For 10 crystals of space group R3m, the volume per atom, elastic constant C13, Young's modulus and Debye temperature given below were obtained from rigid-ion Morse calculations carried out in LAMMPS.

| crystal | volume per atom (Å³) | C13 (GPa) | Young's modulus (GPa) | elastic Debye temperature (K) |
|---|---|---|---|---|
| CaZnFe4O8 | 10.9 | 130.2 | 169.46 | 537.18 |
| CaMgFe4O8 | 11.0 | 123.3 | 161.22 | 549.53 |
| Mg3Al2O6 | 10.5 | 113.7 | 87.97 | 480.16 |
| MgZn4O5 | 11.7 | 100.4 | 100.32 | 391.56 |
| Mg2Zn5O7 | 11.8 | 98.1 | 98.30 | 397.50 |
| Mg2Zn3O5 | 11.8 | 95.5 | 95.65 | 406.35 |
| Mg3Zn4O7 | 11.8 | 94.8 | 94.98 | 408.60 |
| Sc2ZnO4 | 12.4 | 91.1 | 149.17 | 524.58 |
| MgSc2O4 | 12.5 | 86.2 | 141.17 | 566.70 |
| MgCoO2 | 12.1 | 79.9 | 86.79 | 412.78 |

The highest elastic constant C13 in the table belongs to CaZnFe4O8 (130.2 GPa), the lowest elastic constant C13 to MgCoO2 (79.9 GPa). A higher elastic constant C13 is, for most entries, accompanied by a smaller volume per atom. One exception concerns CaZnFe4O8 and Mg3Al2O6. The elastic constant C13 is higher for CaZnFe4O8 (130.2 GPa) than for Mg3Al2O6 (113.7 GPa), whereas the volume per atom is larger for CaZnFe4O8 (10.9 Å³) than for Mg3Al2O6 (10.5 Å³).